**Table of electron affinity, band gap and ionisation energy for films with (001) faces**

The table lists electron affinity, band gap and ionisation energy for 15 films with (001) faces, calculated at the HSE06@PBE level with GPAW 26.7.0. All crystal structures are those relaxed with PBE before the present runs.

```
crystal       crystal structure              film  electron affinity (eV)  band gap (eV)  ionisation energy (eV)
ZrHfO4(001)                P2_1            15.9 Å                   1.323          4.230                   5.552
KBr(001)              rock salt             6.7 Å                   1.421          5.420                   6.841
MgH2(001)                rutile            15.0 Å                   1.715          4.463                   6.179
NaBr(001)             rock salt             6.0 Å                   1.988          5.402                   7.391
CsGaS2(001)                C2/c            16.6 Å                   2.311          3.695                   6.005
MgSiO3(001)                C2/m            11.1 Å                   3.119          4.321                   7.440
SiO2(001)              P4_2/mnm             5.4 Å                   3.241          6.033                   9.274
Si2Ge(001)                 C2/m  10.1 Å, H-capped                   3.335          1.940                   5.274
Ge(001)                P4_32_12   7.1 Å, H-capped                   3.462          2.044                   5.506
Si3Ge(001)                 C2/m  20.0 Å, H-capped                   3.538          1.394                   4.933
SiGe(001)                  Pmma  22.4 Å, H-capped                   3.562          1.284                   4.846
WSBr(001)                 F-43m             5.0 Å                   3.580          1.091                   4.671
Na3AsS4(001)            P-42_1c            14.4 Å                   3.871          2.799                   6.671
ZnO(001)              rock salt             6.5 Å                   4.264          2.290                   6.554
AgP2(001)                P2_1/c            14.5 Å                   4.861          0.671                   5.532
```

The electron affinity tends to run against the band gap: a larger band gap usually comes with a smaller electron affinity. The tendency does not hold for SiO2(001) and ZrHfO4(001). With a larger band gap (6.033 eV against 4.230 eV), SiO2(001) still has a larger electron affinity (3.241 eV against 1.323 eV).

The same deviation occurs for Na3AsS4(001) and Si2Ge(001). With a band gap of 2.799 eV against 1.940 eV, Na3AsS4(001) has the larger band gap, while its electron affinity (3.871 eV) is larger than that of Si2Ge(001) (3.335 eV). Among these crystals, the largest electron affinity belongs to AgP2(001) and the smallest electron affinity to ZrHfO4(001).